Table of mean nearest-neighbour distance, minimum optical phonon frequency and maximum zone-centre phonon frequency without LO shift for crystals of space group Pa-3

Below are 12 crystals of space group Pa-3 with their mean nearest-neighbour distance, minimum optical phonon frequency and maximum zone-centre phonon frequency without LO shift. All values were calculated with PBEsol using the unnamed code.

| crystal | mean nearest-neighbour distance (Å) | min. optical phonon at Γ (cm⁻¹) | max. phonon at Γ, no LO shift (cm⁻¹) |
|---|---|---|---|
| GeN2 | 1.6300 | 217 | 994 |
| MgH2 | 1.9563 | 135 | 1287 |
| InN | 2.1298 | 74 | 548 |
| PtP2 | 2.2548 | 126 | 494 |
| IrS2 | 2.3403 | 84 | 414 |
| TiS2 | 2.4335 | -123 | 321 |
| PtAs2 | 2.4475 | 101 | 280 |
| InAs | 2.6220 | 41 | 214 |
| RuTe2 | 2.6379 | 101 | 235 |
| PtSb2 | 2.6779 | 74 | 193 |
| PtBi2 | 2.7772 | 41 | 145 |
| InSb | 2.8253 | 36 | 168 |

GeN2 comes out on top for minimum optical phonon frequency with 217 cm⁻¹, while TiS2 sits at the bottom with -123 cm⁻¹. There is a general tendency here: the minimum optical phonon frequency is mostly higher where the maximum zone-centre phonon frequency without LO shift is higher.

Compare TiS2 with PtSb2. Although the maximum zone-centre phonon frequency without LO shift of TiS2 is higher (321 cm⁻¹ against 193 cm⁻¹), its minimum optical phonon frequency is lower, at -123 cm⁻¹ against 74 cm⁻¹. Here the minimum optical phonon frequency falls steadily as one element moves down its group: PtP2 126 cm⁻¹, PtAs2 101 cm⁻¹, PtSb2 74 cm⁻¹, PtBi2 41 cm⁻¹. The table uses negative numbers for imaginary frequencies. If one appears, the structure as shown is not a stable one.